**Data memo: mean nearest-neighbour distance and density of crystals of space group Pnma**

Calculations with PBEsol in VASP 6.6.1 gave the mean nearest-neighbour distance and density shown below for 11 crystals of space group Pnma. No calculation is needed for the mean atomic mass, which follows from the formula.

| crystal | mean nearest-neighbour distance (Å) | mean atomic mass (u) | density (g/cm³) |
|---|---|---|---|
| LaPtSn | 2.8474 | 151 | 10.727 |
| CuBiO2 | 2.0699 | 76 | 8.835 |
| La2S2O | 2.5515 | 72 | 5.348 |
| NiGe | 2.3238 | 66 | 8.312 |
| NbMnP | 2.3662 | 60 | 7.770 |
| MgHfO3 | 2.0446 | 50 | 7.482 |
| Co2NiB | 2.0127 | 47 | 8.603 |
| MgSnO3 | 2.0405 | 38 | 5.743 |
| KNaS | 2.9257 | 31 | 2.120 |
| MgAl2S4 | 2.3172 | 30 | 2.585 |
| LiV2O5 | 1.7362 | 24 | 3.362 |

Most crystals with a higher density also show a higher mean atomic mass. The tendency does not hold for Co2NiB and La2S2O. Although Co2NiB has the higher density, 8.603 g/cm³ against 5.348 g/cm³, its mean atomic mass of 47 u is lower than the 72 u of La2S2O. La2S2O has the heavier atoms but is the less dense of the two. The reason is the room its atoms take up, with a volume per atom of 22.23 Å³ against 9.04 Å³ for Co2NiB. Density is mean atomic mass over volume per atom, so the larger volume outweighs the higher mass. LaPtSn has the highest density in the table, 10.727 g/cm³, and KNaS the lowest, 2.120 g/cm³. For the 3 crystals that contain sulfur, the mean density is 3.351 g/cm³, compared with 7.604 g/cm³ for the others.